## Data set of maximum atomic spin moment and gap between filled and empty levels for point defects in crystals that contain nitrogen

The maximum atomic spin moment and gap between filled and empty levels given here for 11 point defects in crystals that contain nitrogen were obtained by calculation, using rSCAN as implemented in VASP. Structural relaxation was done beforehand with PBEsol, and the values here were calculated on those structures.

| crystal | crystal structure | defect | max. spin moment of an atom (μB) | gap between filled and empty levels (eV) |
|---|---|---|---|---|
| Si3N4 | P31c | N vacancy (site 2 of 4), cell of 27 atoms | 0.1 | 0.0 |
| ScAlGa2N4 | Pm | Pb-doped, cell of 32 atoms | 0.2 | 0.2 |
| Si2Ge3SnN8 | Pm | In-doped, cell of 28 atoms | 0.3 | 0.0 |
| LaN3O6 | R3m | 16.7% C | 0.3 | 1.6 |
| Mg2SiGeN4 | Pc | Mg vacancy (site 1 of 2), cell of 31 atoms | 0.4 | 0.0 |
| BN | Cmc2_1 | B interstitial, +1% biaxial strain in the (11-20) plane, cell of 33 atoms | 0.4 | 0.4 |
| GaAl3N4 | C222 | Ga vacancy, −2.4% biaxial strain in the (110) plane, cell of 31 atoms | 0.5 | 0.3 |
| GaIn2N3 | P3m1 | Ga vacancy (site 1 of 2), cell of 35 atoms | 0.5 | 0.0 |
| Al3GaB2N6 | P31m | B vacancy, cell of 35 atoms | 0.5 | 0.9 |
| CaCN2 | R-3m | C vacancy, −0.5% biaxial strain in the (0001) plane, cell of 31 atoms | 0.5 | 1.4 |
| SiGe5N8 | Pm | Ge vacancy (site 4 of 5), cell of 27 atoms | 0.8 | 0.0 |

Among the crystals, 4 contain silicon. Their mean gap between filled and empty levels is 0.0 eV, compared with 0.7 eV for the others. Knowing the gap between filled and empty levels of a crystal in this set does not tell you much about its maximum atomic spin moment.